## Calculated formation energy and maximum zone-centre phonon frequency without LO shift of crystals of two elements

The table lists the formation energy and maximum zone-centre phonon frequency without LO shift of 15 crystals of two elements, calculated with PET-OMat-S in UPET 0.3.1.

```
crystal     structure  formation energy (eV/atom)  max. phonon at Γ, no LO shift (cm⁻¹)
Sn5C3           P-43m                       0.919                                458.82
Ge3C             C2/m                       0.421                                885.89
GePb7           P-43m                       0.289                                154.61
VFe2        CdI2 type                       0.112                                272.28
Co6Ru            C2/m                       0.103                                235.89
ZrHf             R-3m                       0.061                                108.13
Ta7W             P2/m                      -0.013                                153.60
CuAu4            C2/m                      -0.022                                179.93
CdPt7           Fm-3m                      -0.111                                202.28
FeN       zinc blende                      -0.210                                607.96
Ta3Si           Pm-3n                      -0.270                                248.24
Nb5As6       P6_3/mcm                      -0.358                                257.99
BaSi             Cmcm                      -0.427                                333.89
TaPt3      Cu3Au type                      -0.575                                157.62
Al2Rh    antifluorite                      -0.678                                293.91
```

Range of the formation energy: from -0.678 eV/atom for Al2Rh to 0.919 eV/atom for Sn5C3. In this set, the formation energy is no guide to the maximum zone-centre phonon frequency without LO shift.